**Computed ionisation energy, band gap and electron affinity for films with (010) faces that contain selenium**

The values in the table below are the ionisation energy, band gap and electron affinity of 8 films with (010) faces that contain selenium, calculated with LDA using GPAW 26.7.0. I should add that the structures used here had already been relaxed with PBEsol.

\begin{tabular}{lrrrrr}
\hline
crystal & crystal structure & film & ionisation energy (eV) & band gap (eV) & electron affinity (eV) \\
\hline
Bi2Se3(010) & Pnma & 4.1 Å & 5.53 & 0.985 & 4.6 \\
Sb4Te3Se3(010) & C2/m & 8.3 Å & 4.90 & 0.818 & 4.1 \\
ZnBe2CdTe3Se(010) & Cm & 10.3 Å & 5.68 & 2.051 & 3.6 \\
Bi2Sb2Te3Se3(010) & C2/m & 4.2 Å & 4.67 & 1.234 & 3.4 \\
Bi3SbTe4Se2(010) & Cm & 8.6 Å & 4.70 & 0.401 & 4.3 \\
ZrHfSeO3(010) & – & 10 Å, Se at the surface & 6.64 & 1.819 & 4.8 \\
Ga2HgSe2(010) & C2/m & 3.7 Å & 5.11 & 1.231 & 3.9 \\
Sn2Pb3Te3Se2(010) & Imm2 & 12.5 Å & 4.32 & 0.591 & 3.7 \\
\hline
\end{tabular}

Of all the crystals in the table, ZnBe2CdTe3Se(010) has the largest band gap, at 2.051 eV, while Bi3SbTe4Se2(010) has the smallest, at 0.401 eV. The ionisation energy and the band gap broadly go together here, so that a higher ionisation energy usually comes with a larger band gap. Not every pair fits, though. Bi2Se3(010) has an ionisation energy of 5.53 eV and Bi2Sb2Te3Se3(010) one of 4.67 eV, so Bi2Se3(010) is the one with the higher ionisation energy, and still its band gap of 0.985 eV is smaller than the 1.234 eV of Bi2Sb2Te3Se3(010). Among the crystals that contain antimony, of which there are 3, the mean band gap comes to 0.818 eV. The other crystals have a mean of 1.335 eV.